This page collects calculated elastic constant C13, transverse speed of sound, longitudinal speed of sound and shear modulus for 16 crystals of space group R3m. The calculations were carried out in MACE at the MACE-MPA-0 level.

```
crystal	C13 (GPa)	transverse speed of sound (km/s)	longitudinal speed of sound (km/s)	shear modulus (GPa)
HfTa2MoC4	230	3.980	6.96	199.9
Mg2Zn3Se5	30	2.250	4.36	21.5
Si3Ge5C2	46	2.752	5.26	33.5
InTlP2	45	1.892	3.97	20.8
MnCrTe2	27	1.447	3.27	9.9
V2Ga2Fe3Co	100	3.372	6.26	92.8
Zn5TeSeS3	34	2.295	4.40	24.3
Si6SnC	57	2.948	5.83	28.5
Cd2TeS	27	1.638	3.38	13.7
Fe4CoNi3	95	2.368	5.17	46.0
AlGaO3	105	4.459	8.24	97.4
BiSb7	27	1.473	2.86	14.5
Zn5SeS4	38	2.662	5.03	30.1
Li2Ag	14	1.528	3.33	8.8
InBAsN	46	2.038	4.23	24.0
TiSbO3	57	2.574	5.20	34.6
```

A tendency can be seen for the shear modulus to be higher in crystals whose elastic constant C13 is higher. InBAsN and Zn5SeS4 go against this. Although the elastic constant C13 of InBAsN (46 GPa) is higher than that of Zn5SeS4 (38 GPa), a lower shear modulus is obtained for InBAsN: 24.0 GPa against 30.1 GPa.

A mean shear modulus of 87.3 GPa is found for the 3 crystals that contain carbon, compared with 33.7 GPa for the rest. The shear modulus of HfTa2MoC4, 199.9 GPa, is the highest value in the table. At the other end, 8.8 GPa is obtained for Li2Ag.